## Crystals of space group P3m1 that contain sulfur: maximum zone-centre phonon frequency without LO shift, mean nearest-neighbour distance and density

We ran PET-OMat-S calculations in UPET for 11 crystals of space group P3m1 that contain sulfur. The table shows the resulting maximum zone-centre phonon frequency without LO shift, mean nearest-neighbour distance and density. The column with mean atomic mass needs no calculation. The formula fixes it.

| crystal | max. phonon at Γ, no LO shift (cm⁻¹) | mean nearest-neighbour distance (Å) | density (g/cm³) | mean atomic mass (u) |
|---|---|---|---|---|
| Mg3Zn2CdS6 | 386.0 | 2.42 | 3.11 | 42.4 |
| Mg2Zn4SeS5 | 390.5 | 2.39 | 3.50 | 45.8 |
| Zn6TeS5 | 327.6 | 2.38 | 4.35 | 56.7 |
| Mg2HgTe2S | 332.2 | 2.66 | 4.76 | 89.4 |
| Cd6TeS5 | 278.2 | 2.59 | 4.81 | 80.2 |
| CdPbS2 | 260.8 | 2.65 | 5.17 | 95.9 |
| Mg2Hg4SeS5 | 348.2 | 2.54 | 5.74 | 90.9 |
| Cd2Hg2TeS3 | 269.8 | 2.61 | 6.10 | 106.2 |
| Hg6TeS5 | 267.2 | 2.61 | 7.24 | 124.3 |
| Hg6Se5S | 228.8 | 2.68 | 7.47 | 135.9 |
| Pd2Pt2Te2SeS | 170.7 | 2.70 | 9.98 | 121.2 |

Where the maximum zone-centre phonon frequency without LO shift is higher, the density is usually lower. Mg2Hg4SeS5 and Zn6TeS5 break the trend. With 348.2 cm⁻¹, the maximum zone-centre phonon frequency without LO shift of Mg2Hg4SeS5 is higher than the 327.6 cm⁻¹ of Zn6TeS5. The density of Mg2Hg4SeS5 is higher, though: 5.74 g/cm³ against 4.35 g/cm³. Of all crystals here, Mg2Zn4SeS5 has the highest maximum zone-centre phonon frequency without LO shift (390.5 cm⁻¹) and Pd2Pt2Te2SeS the lowest maximum zone-centre phonon frequency without LO shift (170.7 cm⁻¹).

Calculations like these cannot tell whether each crystal can be made. Some of them exist only on paper.